The table lists the electron affinity and ionisation energy of 6 sheets that contain bismuth, as calculated with HSE06 in VASP 6.6.1. The structures used had been relaxed beforehand with PBEsol.

<table>
<tr><th>crystal</th><th>electron affinity (eV)</th><th>ionisation energy (eV)</th></tr>
<tr><td>BiSbS3</td><td>4.9</td><td>6.2</td></tr>
<tr><td>BiSbTe3</td><td>4.2</td><td>5.3</td></tr>
<tr><td>BiSbSe3</td><td>4.8</td><td>5.9</td></tr>
<tr><td>BiSb3S6</td><td>4.9</td><td>6.2</td></tr>
<tr><td>Bi6Te6SeS2</td><td>4.4</td><td>5.9</td></tr>
<tr><td>MnBi2Se4</td><td>4.3</td><td>5.9</td></tr>
</table>

Crystals with a larger electron affinity tend to have a higher ionisation energy as well. Crystals that contain sulfur, 3 in number, average 4.7 eV in electron affinity, while the remaining crystals average 4.4 eV.